The table lists density of states near the Fermi level, change in volume per atom and distance to the site's neighbours for 12 point defects in crystals that contain hafnium, calculated with PBEsol in Quantum ESPRESSO.

```
crystal	crystal structure	defect	DOS within 0.4 eV of the Fermi level (states/eV per atom)	change in volume (%)	mean distance to neighbours (Å)
HfMo2	cubic Laves	Zr-doped, cell of 24 atoms	0.58	0.2	3.148
HfVO4	Cmmm	Ti-doped, cell of 24 atoms	0.42	-2.3	1.959
Hf2Ti3N5	C2/m	25% Zr	0.37	0.3	2.220
HfTiN2	P-3m1	12.5% C	0.35	1.2	2.211
ZrHf4N5	I4/mmm	10% O	0.32	-0.1	2.274
Hf2Ta2NbC5	R-3m	20% B	0.28	1.7	2.273
HfNbCN	P3m1	H-doped, cell of 36 atoms	0.26	-0.1	2.284
Hf2CN	R-3m	12.5% Ti	0.24	-2.0	2.239
Hf5C2N3	C2/m	10% W	0.24	-1.6	2.262
HfTi3C3N	R3m	Nb-doped, cell of 32 atoms	0.22	0.7	2.197
HfTaC2	R-3m	25% Sc	0.21	1.1	2.273
HfB2	P6/mmm	W-doped, cell of 24 atoms	0.16	-1.8	2.467
```

- No clear connection between change in volume per atom and density of states near the Fermi level can be seen among these crystals.
- The largest change in volume per atom in the table belongs to Hf2Ta2NbC5 with 20% B (1.7 %), the smallest to Ti-doped HfVO4 (-2.3 %).
- The 3 crystals that contain titanium have a mean change in volume per atom of 0.7 %, compared with -0.5 % for the others.